This page collects 12 crystals that contain hafnium together with their band gaps, which we calculated with LAK using VASP. The geometries were taken from an earlier relaxation with LDA. The mean atomic mass in the table was not calculated but simply worked out from each formula.

| crystal | structure | band gap (eV) | mean atomic mass (u) |
|---|---|---|---|
| ZrHfO4 | P-4m2 | 4.994 | 55.6 |
| ZrHfO4 | Pmmn | 4.926 | 55.6 |
| Sr2HfSnO6 | P4/mmm | 4.199 | 56.8 |
| HfSi4GeN8 | Pm | 3.702 | 34.0 |
| Hf3TiO8 | Immm | 3.337 | 59.3 |
| Ba2HfPbO6 | P4/mmm | 1.248 | 75.6 |
| HfSiC2 | Cm | 1.008 | 57.6 |
| ZrHfTaN3 | P3m1 | 0.000 | 82.1 |
| Mg3Hf3Tl2 | Amm2 | 0.000 | 127.1 |
| HfMn2 | P6_3/mmc | 0.000 | 96.1 |
| ZrHfCN | R3m | 0.000 | 73.9 |
| HfNbCN | R3m | 0.000 | 74.4 |

Sorting the table by mean atomic mass shows the band gap mostly falling, so crystals with a higher mean atomic mass usually have a smaller band gap. The tendency does not hold for Ba2HfPbO6 and ZrHfCN. Although the mean atomic mass of Ba2HfPbO6 is higher (75.6 u against 73.9 u), its band gap is larger than that of ZrHfCN (1.248 eV against 0.000 eV). Averaged over the 5 crystals that contain oxygen, the band gap is 3.741 eV, compared with 0.673 eV for the rest.